**Computed minimum direct gaps of some crystals of three elements**

The table below lists the minimum direct gaps of 11 crystals of three elements, as calculated with rSCAN in VASP. The geometries were not relaxed with the method used here but beforehand with PBEsol. The mean atomic mass follows from the formula of each crystal and is not among the calculated results.

\begin{tabular}{lrr}
\hline
crystal & mean atomic mass (u) & minimum direct gap (eV) \\
\hline
NbPO5 (P4/nmm) & 29.12 & 4.0 \\
TiGeO4 (Cmmm) & 30.75 & 1.7 \\
Al2Ga3N5 (Imm2) & 33.32 & 3.1 \\
MgZn4O5 (I-4) & 36.58 & 1.7 \\
GeTeO4 (Cmmm) & 44.04 & 1.9 \\
Si6GeSn (Pm) & 44.98 & 0.5 \\
WMoO6 (P4cc) & 46.97 & 1.1 \\
HfTiO4 (I4\_1/a) & 48.39 & 3.8 \\
TaAsO4 (Pmn2\_1) & 53.31 & 2.5 \\
CeSnO4 (C2/c) & 53.80 & 2.1 \\
LuNiSb (half-Heusler) & 118.47 & 1.4 \\
\hline
\end{tabular}

Knowing the mean atomic mass of a crystal in this table tells us little about its minimum direct gap. Averaged over the 3 crystals that contain germanium, the minimum direct gap is 1.4 eV. Over the remaining crystals it is 2.5 eV.